Crystals of space group R3m: calculated maximum zone-centre phonon frequency without LO shift, elastic constant C12 and Young's modulus

Using SevenNet 0.13.0 at the SevenNet-0 level, the maximum zone-centre phonon frequency without LO shift, elastic constant C12 and Young's modulus were computed for 7 crystals of space group R3m, and the table below reports them.

| crystal | max. phonon at Γ, no LO shift (cm⁻¹) | C12 (GPa) | Young's modulus (GPa) |
|---|---|---|---|
| Na2Li2SeS | 274.77 | 21.46 | 23.41 |
| ZrSn3TeS7 | 297.24 | 19.75 | 35.70 |
| Al4Sb3As | 308.65 | 38.15 | 52.88 |
| Ti2TaCo8W | 379.11 | 169.68 | 167.16 |
| MgZn2CdO4 | 563.96 | 84.97 | 84.95 |
| LiZn5O3F5 | 605.64 | 79.48 | 77.83 |
| B2PN | 935.59 | 298.43 | 211.06 |

For most pairs of crystals in the table, the one whose Young's modulus is higher also has the higher elastic constant C12. The comparison between ZrSn3TeS7 and Na2Li2SeS departs from this pattern, since ZrSn3TeS7 has the higher Young's modulus, 35.70 GPa against 23.41 GPa, while its elastic constant C12 is lower, 19.75 GPa against 21.46 GPa. The highest Young's modulus in this set belongs to B2PN (211.06 GPa), and the lowest Young's modulus belongs to Na2Li2SeS (23.41 GPa).